The table lists the surface energy and mean nearest-neighbour distance of 9 films with (110) faces, calculated with SevenNet-l3i5 in SevenNet.

```
crystal        crystal structure    film  surface energy (J/m²)  mean nearest-neighbour distance (Å)
LiCl(110)              rock salt   5.4 Å                    0.4                                 2.49
LaPtGe(110)               I4_1md   6.1 Å                    0.9                                 2.66
TaNb(110)              CsCl type   7.0 Å                    2.0                                 2.79
LaTaN2F2(110)             Cmc2_1   3.7 Å                    0.2                                 2.04
Fe3Si(110)                 Fm-3m   4.0 Å                    1.8                                 2.43
Ti(110)                      fcc   4.3 Å                    1.3                                 2.61
CaSO4(110)                 F-43m  12.0 Å                    0.2                                 1.61
TiZn(110)              CsCl type   6.6 Å                    1.4                                 2.68
TaW3(110)                  Fm-3m   6.7 Å                    3.1                                 2.72
```

For most crystals, the larger the mean nearest-neighbour distance, the higher the surface energy. LaPtGe(110) and Fe3Si(110) go against this. LaPtGe(110) has the larger mean nearest-neighbour distance (2.66 Å against 2.43 Å), yet its surface energy, 0.9 J/m², is lower than that of Fe3Si(110), 1.8 J/m². For TiZn(110) the mean nearest-neighbour distance is 2.68 Å, for TaW3(110) it is 2.72 Å, almost the same. The surface energy, by contrast, is 1.4 J/m² for TiZn(110) and 3.1 J/m² for TaW3(110).